Calculations with r2SCAN in VASP 6.6.1 give the volume per atom, band gap and formation energy for the 18 crystals of space group I-42m in the table below. Note the difference in origin: the mean atomic mass follows from the formula, while the other values were calculated.

| crystal | mean atomic mass (u) | volume per atom (Å³) | band gap (eV) | formation energy (eV/atom) |
|---|---|---|---|---|
| TaW14Mo | 178.17 | 16.298 | 0.00 | 0.084 |
| In2CdGeBi4 | 156.32 | 36.686 | 0.00 | 0.031 |
| BaAg2GeSe4 | 92.70 | 26.890 | 0.36 | -0.846 |
| In2CdSiAs4 | 83.73 | 26.189 | 0.59 | -0.294 |
| Mo3P | 79.71 | 14.484 | 0.00 | -0.350 |
| CdCu2GeSe4 | 78.50 | 23.122 | 0.15 | -0.420 |
| ZnBeSn2As4 | 76.44 | 23.752 | 0.47 | -0.258 |
| Cu2HgSnS4 | 71.83 | 21.347 | 0.00 | -0.391 |
| MgGa2Se4 | 68.52 | 25.283 | 1.67 | -0.919 |
| ScGaAg2S4 | 57.33 | 22.795 | 1.72 | -0.943 |
| InAgSn2O6 | 55.61 | 12.362 | 0.33 | -1.430 |
| Zr4HF3 | 52.86 | 15.402 | 0.00 | -1.775 |
| ZrHf2TiO8 | 52.01 | 10.888 | 3.80 | -3.722 |
| CaAg2SiO4 | 43.49 | 13.473 | 0.38 | -1.994 |
| SrHfAl2O6 | 41.61 | 10.079 | 3.71 | -3.356 |
| TiAl2PbO6 | 40.50 | 10.089 | 1.06 | -2.642 |
| Na2SrSiS4 | 36.24 | 23.371 | 3.56 | -1.497 |
| Na3TaO8 | 31.49 | 12.159 | 3.40 | -1.534 |

The volume per atom ranges from 10.079 Å³ for SrHfAl2O6 up to 36.686 Å³ for In2CdGeBi4. In most of the table, the formation energy grows with the volume per atom, so that a larger volume per atom tends to come with a higher formation energy. BaAg2GeSe4 and TaW14Mo go against the tendency. Although the volume per atom of BaAg2GeSe4 is larger (26.890 Å³ versus 16.298 Å³), its formation energy is lower than that of TaW14Mo (-0.846 eV/atom versus 0.084 eV/atom). Na2SrSiS4 and Mo3P also go against the tendency. Although Na2SrSiS4 has the larger volume per atom (23.371 Å³ compared with 14.484 Å³), its formation energy (-1.497 eV/atom) is lower than that of Mo3P (-0.350 eV/atom). If we take the 3 crystals that contain germanium, their volume per atom averages 28.899 Å³. For the rest of the table the average is 17.198 Å³.